Calculated formation energies of crystals that contain tungsten

The formation energies given here for 8 crystals that contain tungsten come from PBE calculations in SIESTA. Unlike the other columns, the mean atomic mass comes from the formula alone.

```
crystal          formation energy (eV/atom)  mean atomic mass (u)
Ti2NbWO8 (P2/m)                       −2.73                 41.71
ZrMn2WO8 (Amm2)                       −2.14                 42.74
Nb2IrWO8 (Cmm2)                       −2.00                 57.49
V2W5N7 (Amm2)                         −0.62                 79.94
VW3CN3 (P3m1)                         −0.50                 82.06
W2MoSi6 (Immm)                        −0.39                 70.24
VWC (Pmn2_1)                          −0.37                 82.26
WSe3 (P4/nmm)                          0.21                105.19
```

A higher mean atomic mass tends to go with a higher formation energy. The tendency fails for V2W5N7 compared with W2MoSi6: mean atomic mass 79.94 u against 70.24 u, yet formation energy −0.62 eV/atom against −0.39 eV/atom, so its formation energy is lower despite its higher mean atomic mass. Crystals that contain oxygen (3 in the table) average −2.29 eV/atom in formation energy, the remaining ones −0.33 eV/atom. The highest formation energy belongs to WSe3 (0.21 eV/atom), the lowest formation energy to Ti2NbWO8 (−2.73 eV/atom).